We calculated formation energy, lattice parameter a and minimum direct gap for 15 crystals with the cubic perovskite structure with PBEsol in CP2K 2026.2, and the results are collected in the table below.

```
crystal  formation energy (eV/atom)  a (Å)  minimum direct gap (eV)
KMgF3                        -3.247  4.022                     7.19
RbMgF3                       -3.223  4.096                     7.04
CsZnF3                       -2.477  4.222                     4.12
SrHfO3                       -3.519  4.087                     4.10
SrZrO3                       -3.332  4.148                     3.56
LaAlO3                       -3.347  3.790                     3.36
BaZrO3                       -3.395  4.209                     3.30
SrSiO3                       -2.858  3.678                     3.22
CaTiO3                       -3.214  3.854                     2.31
GeSnO3                       -0.903  4.051                     2.31
SrTiO3                       -3.279  3.908                     2.16
TiGeO3                       -2.108  3.847                     2.06
BaTiO3                       -3.219  3.997                     1.84
HfGeO3                       -2.322  4.039                     1.82
KSnI3                        -1.056  6.202                     0.18
```

There is no obvious pattern connecting minimum direct gap with lattice parameter a in the table. In CaTiO3 3.854 Å, SrTiO3 3.908 Å, BaTiO3 3.997 Å, where only one element changes down a group, the lattice parameter a increases step by step. For lattice parameter a, the mean is 3.964 Å across the 11 crystals that contain oxygen and 4.636 Å across the others.